### Crystals of space group P-3m1: density and volume per atom

Using VASP with PBE, the density and volume per atom were calculated for 10 crystals of space group P-3m1. The table shows the results. Unlike the other columns, the mean atomic mass is not calculated but taken from the formula.

<table>
<tr><th>crystal</th><th>density (g/cm³)</th><th>mean atomic mass (u)</th><th>volume per atom (Å³)</th></tr>
<tr><td>CuRu4</td><td>11.4</td><td>93.6</td><td>13.6</td></tr>
<tr><td>Mo</td><td>9.9</td><td>96.0</td><td>16.1</td></tr>
<tr><td>Sc2HfO3</td><td>7.7</td><td>52.7</td><td>11.4</td></tr>
<tr><td>GeSn5Se6</td><td>5.9</td><td>95.0</td><td>26.8</td></tr>
<tr><td>NbTe7</td><td>5.4</td><td>123.3</td><td>37.6</td></tr>
<tr><td>RuSi4</td><td>5.0</td><td>42.7</td><td>14.2</td></tr>
<tr><td>Li2ZrO2</td><td>4.7</td><td>27.4</td><td>9.7</td></tr>
<tr><td>Si2As3</td><td>3.7</td><td>56.2</td><td>24.9</td></tr>
<tr><td>Si3P2</td><td>3.0</td><td>29.2</td><td>16.0</td></tr>
<tr><td>BeC2</td><td>2.8</td><td>11.0</td><td>6.5</td></tr>
</table>

On the whole, the density is higher where the mean atomic mass is higher. Against this tendency, NbTe7 has a higher mean atomic mass than CuRu4 (123.3 u against 93.6 u) and still a lower density (5.4 g/cm³ against 11.4 g/cm³). Density is mean atomic mass over volume per atom. So even though NbTe7 has heavier atoms than CuRu4, their larger volume, 37.6 Å³ per atom against 13.6 Å³, makes it the less dense of the two. Another case to look at is Si2As3 compared with RuSi4. Although Si2As3 has the higher mean atomic mass of the two, at 56.2 u against 42.7 u, its density is lower: 3.7 g/cm³ for Si2As3, 5.0 g/cm³ for RuSi4. Although the atoms of Si2As3 are heavier, Si2As3 is less dense than RuSi4 because they take up more room, 24.9 Å³ per atom against 14.2 Å³. Density is mean atomic mass divided by volume per atom, so the extra volume outweighs the extra mass.